# Change in volume per atom, distance to the site's neighbours and density of states near the Fermi level of point defects in crystals that contain gallium

Each row gives change in volume per atom, distance to the site's neighbours and density of states near the Fermi level for one of 12 point defects in crystals that contain gallium. The numbers were calculated with PBEsol, using VASP.

| crystal | crystal structure | defect | change in volume (%) | mean distance to neighbours (Å) | DOS within 0.4 eV of the Fermi level (states/eV per atom) |
|---|---|---|---|---|---|
| Al2Ga4P3N3 | Cm | 16.7% C | -0.01 | 2.015 | 0.106 |
| AlGaPN | Pmm2 | 25% Ge | 0.90 | 2.012 | 0.118 |
| Hf2GaSb3 | P-4m2 | Ge-doped, cell of 24 atoms | 0.11 | 2.852 | 0.356 |
| Al2Ga4As3N3 | P3m1 | Zn-doped, cell of 36 atoms | -0.85 | 2.185 | 0.083 |
| MnGaNi | P6_3/mmc | Cu-doped, cell of 36 atoms | -0.12 | 2.652 | 0.644 |
| AlGa2PN2 | P3m1 | Zn-doped, cell of 36 atoms | -0.16 | 2.130 | 0.062 |
| SrAl2GaAs | P3m1 | Si-doped, cell of 30 atoms | -0.48 | 2.503 | 0.258 |
| Ga6PN5 | P3m1 | C-doped, cell of 36 atoms | -0.10 | 1.949 | 0.037 |
| Ga2Cu | P4/mmm | 25% Al | 0.07 | 2.657 | 0.255 |
| Cr3Ga | Pm-3n | 12.5% Hg | 1.77 | 2.620 | 0.713 |
| Ti5Ga4 | P6_3/mcm | 5% Hf | 0.97 | 2.933 | 1.038 |
| Ga2CuSiN4 | P-6m2 | B-doped, cell of 32 atoms | -0.09 | 2.056 | 0.138 |

Of all entries, Ti5Ga4 with 5% Hf has the highest density of states near the Fermi level, 1.038 states/eV per atom. C-doped Ga6PN5 has the lowest one, 0.037 states/eV per atom. The density of states near the Fermi level tends to follow the distance to the site's neighbours. Higher values of one mostly come with higher values of the other.

Zn-doped AlGa2PN2 and AlGaPN with 25% Ge go against this tendency. Zn-doped AlGa2PN2 has the larger distance to the site's neighbours (2.130 Å against 2.012 Å), but its density of states near the Fermi level is lower (0.062 states/eV per atom against 0.118 states/eV per atom). Among the entries, 6 contain nitrogen. Their density of states near the Fermi level averages 0.091 states/eV per atom, while the other crystals average 0.544 states/eV per atom.